## Table of band gap and formation energy for crystals of space group Amm2 that contain tin

This table collects the band gap and formation energy of 8 crystals of space group Amm2 that contain tin. The values come from LDA calculations carried out in VASP 6.6.1. Unlike the other columns, the mean atomic mass requires no calculation, only the formula.

```
crystal     band gap (eV)  formation energy (eV/atom)  mean atomic mass (u)
SrHf2SnO6           3.362                      −3.327                 65.93
Ba2TiSnO6           2.338                      −3.065                 53.72
Sr2TiSnO6           2.249                      −3.089                 43.78
SnH5CBr3N2          0.448                      −0.668                 33.62
Ba2GeSn5            0.000                      −0.497                117.60
Si3Ge4Sn            0.000                       0.063                 61.69
Ba2Ge5Sn            0.000                      −0.420                 94.56
TiNiSn              0.000                      −0.222                 75.09
```

Crystals with a higher formation energy tend to have a smaller band gap. An exception is Ba2TiSnO6. With a higher formation energy than Sr2TiSnO6 (−3.065 eV/atom and −3.089 eV/atom), it has the larger band gap (2.338 eV and 2.249 eV). Calculations with LDA typically give band gaps smaller than those measured. Not all of these crystals need be attainable in practice. Calculations of this type cannot decide that, and some exist only on paper.